**Calculated bulk modulus, elastic constant C13 and formation energy of crystals of space group I4/mcm**

Here we turn to 11 crystals of space group I4/mcm, whose bulk modulus, elastic constant C13 and formation energy were calculated with PBEsol. All calculations were made in the unnamed code, and the table below sets out the results.

| crystal | bulk modulus (GPa) | C13 (GPa) | formation energy (eV/atom) |
|---|---|---|---|
| RuSn2 | 136.72 | 90 | −0.1926 |
| In2Ir | 115.59 | 74 | −0.1502 |
| Th2GaH4 | 108.15 | 65 | −0.5898 |
| Th2AlH4 | 104.80 | 58 | −0.5143 |
| Th2Pd | 93.10 | 65 | −0.5005 |
| Al5Cu | 88.10 | 63 | −0.0334 |
| Ba3AlO5 | 78.22 | 61 | −2.6628 |
| Ba3SnO5 | 67.57 | 55 | −2.3789 |
| La2Zn | 43.26 | 30 | −0.1577 |
| GaInTe2 | 28.74 | 21 | −0.2666 |
| InTlTe2 | 26.67 | 17 | −0.3262 |

The highest elastic constant C13 in the table belongs to RuSn2 (90 GPa), the lowest to InTlTe2 (17 GPa). As a broad tendency, the crystals with the higher elastic constant C13 are also those with the higher bulk modulus, but the tendency admits exceptions. One departure from the rule is found in Al5Cu, whose elastic constant C13 of 63 GPa is higher than the 58 GPa of Th2AlH4, while its bulk modulus of 88.10 GPa is lower than the 104.80 GPa of Th2AlH4. If we separate the 3 crystals that contain indium from the rest, the mean elastic constant C13 is 37 GPa in the first group and 61 GPa in the second.